Below are calculated minimum direct gaps for 15 crystals with the rock-salt structure. Method: LDA, program: FLEUR. These runs start from structures that PBE had already relaxed. The mean atomic mass is simply taken from each formula and isn't part of the calculated results.

```
crystal  minimum direct gap (eV)  mean atomic mass (u)
TlI                         2.02                 165.6
AgBr                        2.14                  93.9
RbF                         5.19                  52.2
KCl                         4.61                  37.3
MgSe                        2.19                  51.6
MgS                         3.39                  28.2
CaO                         3.87                  28.0
NaBr                        3.70                  51.4
RbCl                        4.39                  60.5
TlCl                        2.30                 119.9
NaH                         4.33                  12.0
AgCl                        2.65                  71.7
BaO                         2.03                  76.7
SrS                         2.78                  59.8
CaS                         2.99                  36.1
```

On the whole, minimum direct gap goes down as mean atomic mass goes up: where the mean atomic mass is higher, the minimum direct gap tends to be smaller. This does not hold for RbF and MgS, though: the mean atomic mass of RbF is higher (52.2 u compared with 28.2 u), yet its minimum direct gap is larger than that of MgS (5.19 eV compared with 3.39 eV). Look at RbF and MgSe: mean atomic mass of 52.2 u and 51.6 u, nearly equal, minimum direct gap of 5.19 eV and 2.19 eV, clearly not. RbF has the largest minimum direct gap in the table at 5.19 eV, and TlI the smallest at 2.02 eV. Going down the group in MgS 3.39 eV, CaS 2.99 eV, SrS 2.78 eV, the minimum direct gap falls at each step.